Calculated density of states near the Fermi level, density and lattice parameter c for crystals of space group I4mm that contain nitrogen

We calculated the density of states near the Fermi level, density and lattice parameter c for 10 crystals of space group I4mm that contain nitrogen, using PBEsol in GPAW 26.7.0, and collected the results in the table that follows.

```json
[
  {"crystal": "TaNb2CN2", "DOS within 0.2 eV of the Fermi level (states/eV per atom)": 0.450, "density (g/cm³)": 10.552, "c (Å)": 13.248},
  {"crystal": "TiTaNbN3", "DOS within 0.2 eV of the Fermi level (states/eV per atom)": 0.443, "density (g/cm³)": 9.940, "c (Å)": 12.959},
  {"crystal": "HfTiNbN3", "DOS within 0.2 eV of the Fermi level (states/eV per atom)": 0.381, "density (g/cm³)": 9.492, "c (Å)": 13.177},
  {"crystal": "ZrHfNbN3", "DOS within 0.2 eV of the Fermi level (states/eV per atom)": 0.380, "density (g/cm³)": 9.973, "c (Å)": 13.480},
  {"crystal": "HfTiCrN3", "DOS within 0.2 eV of the Fermi level (states/eV per atom)": 0.357, "density (g/cm³)": 8.878, "c (Å)": 12.824},
  {"crystal": "ZrTi2CN2", "DOS within 0.2 eV of the Fermi level (states/eV per atom)": 0.329, "density (g/cm³)": 5.999, "c (Å)": 13.202},
  {"crystal": "Ti2NbCN2", "DOS within 0.2 eV of the Fermi level (states/eV per atom)": 0.312, "density (g/cm³)": 6.369, "c (Å)": 12.932},
  {"crystal": "Hf2NbCN2", "DOS within 0.2 eV of the Fermi level (states/eV per atom)": 0.292, "density (g/cm³)": 11.908, "c (Å)": 13.534},
  {"crystal": "ZrHf2CN2", "DOS within 0.2 eV of the Fermi level (states/eV per atom)": 0.242, "density (g/cm³)": 11.412, "c (Å)": 13.734},
  {"crystal": "HfCrAlN3", "DOS within 0.2 eV of the Fermi level (states/eV per atom)": 0.175, "density (g/cm³)": 8.542, "c (Å)": 12.689}
]
```

Hf2NbCN2 comes out with the highest density in the table, 11.908 g/cm³, while ZrTi2CN2 has the lowest, 5.999 g/cm³. There is a tendency here: where the density is higher, the lattice parameter c is usually larger too. The tendency does not hold for every pair. HfTiCrN3 has the higher density (8.878 g/cm³ against 5.999 g/cm³ for ZrTi2CN2), yet its lattice parameter c of 12.824 Å is smaller than that of ZrTi2CN2, at 13.202 Å.